The table lists substitution energy, gap between filled and empty levels and change in volume per atom for 6 tin-doped crystals that contain tellurium. All values were calculated with r2SCAN in VASP.

```
crystal	crystal structure	defect	substitution energy (eV)	gap between filled and empty levels (eV)	change in volume (%)
GaCd2AgTe4	I-42m	Sn-doped, cell of 32 atoms	1.166	0.0	2.1
ZnTe	zinc blende	Sn-doped, cell of 32 atoms	1.938	0.8	3.2
Bi2TeO2	I4/mmm	Sn-doped, cell of 25 atoms	0.183	0.0	0.8
SrHfSb2Te2	P4mm	Sn-doped, cell of 24 atoms	0.421	0.0	-0.2
NaLiGeTeO6	R3	Sn-doped, cell of 40 atoms	0.259	3.8	2.7
Ga2Te5	I4/m	Sn-doped, cell of 28 atoms	1.121	0.0	1.3
```

- In most pairs of crystals, the one with the larger change in volume per atom also has the larger gap between filled and empty levels.
- The tendency fails for Sn-doped ZnTe and Sn-doped NaLiGeTeO6. The change in volume per atom is 3.2 % for Sn-doped ZnTe and 2.7 % for Sn-doped NaLiGeTeO6. The gap between filled and empty levels is 0.8 eV for Sn-doped ZnTe and 3.8 eV for Sn-doped NaLiGeTeO6, so that of Sn-doped ZnTe is smaller.
- Of the crystals in the table, Sn-doped ZnTe has the largest change in volume per atom, at 3.2 %. The smallest change in volume per atom belongs to Sn-doped SrHfSb2Te2, at -0.2 %.